## Maximum shift of a host atom, outward shift of the neighbours and defect formation energy for point defects in crystals that contain antimony

The table below lists the maximum shift of a host atom, outward shift of the neighbours and defect formation energy of 10 point defects in crystals that contain antimony. All values were calculated with PBE in VASP 6.6.1.

| crystal | crystal structure | defect | max. shift of a host atom (Å) | mean outward shift of neighbours (Å) | defect formation energy (eV) |
|---|---|---|---|---|---|
| RuSb2 | Pnnm | Sb-on-Ru antisite, −2.4% biaxial strain in the (001) plane, cell of 24 atoms | 0.38 | 0.3 | 2.9 |
| SrCu2Sb2 | P4/nmm | Sb vacancy (5-fold site), cell of 29 atoms | 0.46 | −0.3 | 2.4 |
| Ni2SbAs | P-6m2 | As-on-Ni antisite, cell of 32 atoms | 0.19 | 0.1 | 1.9 |
| PtSb | NiAs type | Sb vacancy, cell of 31 atoms | 0.12 | 0.1 | 1.6 |
| AlGa4Sb3As2 | R3m | Al-on-Sb antisite (site 3 of 3), cell of 30 atoms | 0.15 | −0.1 | 1.5 |
| B2SbAs | R3m | B vacancy (next to 3 As and 1 Sb), cell of 27 atoms | 0.21 | 0.0 | 1.4 |
| GaIn4Sb5 | I-4 | In-on-Sb antisite (next to 4 In), cell of 30 atoms | 0.13 | 0.0 | 1.4 |
| Al2GaSb3 | P3m1 | Ga-on-Al antisite (site 2 of 2), cell of 24 atoms | 0.00 | 0.0 | 0.0 |
| Al2Ga3Sb5 | Cm | Al-on-Ga antisite (site 3 of 3), cell of 30 atoms | 0.00 | 0.0 | 0.0 |
| BiSb7 | R3m | Bi-on-Sb antisite (site 3 of 3), cell of 32 atoms | 0.07 | 0.0 | 0.0 |

On average, the maximum shift of a host atom is 0.05 Å for the 3 crystals that contain aluminium and 0.22 Å for the remaining ones. As a general tendency, the defect formation energy is higher where the maximum shift of a host atom is larger. The trend is not followed by the B vacancy in B2SbAs and the Sb vacancy in PtSb. The maximum shift of a host atom of the B vacancy in B2SbAs is larger (0.21 Å, against 0.12 Å for the Sb vacancy in PtSb), while the defect formation energy of the B vacancy in B2SbAs, at 1.4 eV, is lower than the 1.6 eV of the Sb vacancy in PtSb. For these defect energies, the defects are neutral and the atoms are exchanged with the pure elements.